Using VASP at the HSE06 level, I obtained the band gaps for 12 crystals of space group Cm that contain oxygen, as tabulated below. The structures used here had been relaxed beforehand with PBEsol, a different method. Note on the mass column: these values follow from the formulas and were not computed.

| crystal | band gap (eV) | mean atomic mass (u) |
|---|---|---|
| MgZnO2 | 3.7 | 30.4 |
| Li4Sn2SO5 | 3.5 | 31.4 |
| ZrTiO4 | 4.7 | 33.8 |
| Sc3InO6 | 5.3 | 34.6 |
| ScTaNbAlO8 | 4.9 | 39.5 |
| Y2VInO7 | 4.7 | 41.4 |
| Y2HfSiO7 | 6.4 | 45.1 |
| Y2HfGeO7 | 6.1 | 49.2 |
| Ba3HfAl2O8 | 4.3 | 55.2 |
| LaScTa2O8 | 4.9 | 56.1 |
| ZrTiPb2O6 | 3.9 | 64.9 |
| Cs3Rb5O4 | 1.4 | 74.2 |

At the upper end of the band gap values lies Y2HfSiO7 with 6.4 eV. At the lower end lies Cs3Rb5O4 with 1.4 eV. Sorting the crystals by band gap reveals no clear pattern in the mean atomic mass. I find a mean band gap of 5.7 eV for the 3 crystals that contain yttrium, and of 4.1 eV for all others.